## On the volume per atom and density of crystals of space group I-4m2 that contain tin

For 14 crystals of space group I-4m2 that contain tin, the volume per atom and density were computed with VASP using PBEsol. The values are collected in the table below. As for the mean atomic mass, it follows from the formula alone and is not a product of the calculations.

\begin{tabular}{lrrr}
\hline
crystal & volume per atom (Å³) & mean atomic mass (u) & density (g/cm³) \\
\hline
TiSi2SnO8 & 10.19 & 29.23 & 4.76 \\
HfSi2SnO8 & 10.72 & 40.11 & 6.21 \\
ZrSi2SnO8 & 10.85 & 32.84 & 5.03 \\
NiCu8Sn3 & 13.70 & 76.93 & 9.33 \\
ZrSnO4 & 14.11 & 45.66 & 5.37 \\
Ta2Ge2SnC & 21.29 & 106.31 & 8.29 \\
ScSnSbS4 & 22.90 & 59.10 & 4.29 \\
Sc2SnSe4 & 24.54 & 74.93 & 5.07 \\
ScInSnSe4 & 25.19 & 84.91 & 5.60 \\
Si2GeSn3 & 27.33 & 80.82 & 4.91 \\
SnBi2Se4 & 28.48 & 121.79 & 7.10 \\
SrCaHgSn & 29.17 & 111.75 & 6.36 \\
SnBiSbTe4 & 33.59 & 137.12 & 6.78 \\
CsRbSnI4Br2 & 39.95 & 111.61 & 4.64 \\
\hline
\end{tabular}

Crystals with a higher mean atomic mass tend to have a larger volume per atom as well. Counter to this trend, the mean atomic mass of NiCu8Sn3 (76.93 u) is higher than that of ScSnSbS4 (59.10 u), and yet the volume per atom of NiCu8Sn3 (13.70 Å³) is smaller than that of ScSnSbS4 (22.90 Å³).

Within this set, CsRbSnI4Br2 shows the largest volume per atom and TiSi2SnO8 the smallest. Along TiSi2SnO8 10.19 Å³, ZrSi2SnO8 10.85 Å³, HfSi2SnO8 10.72 Å³, where only one element changes as one goes down its group, the volume per atom follows no single direction.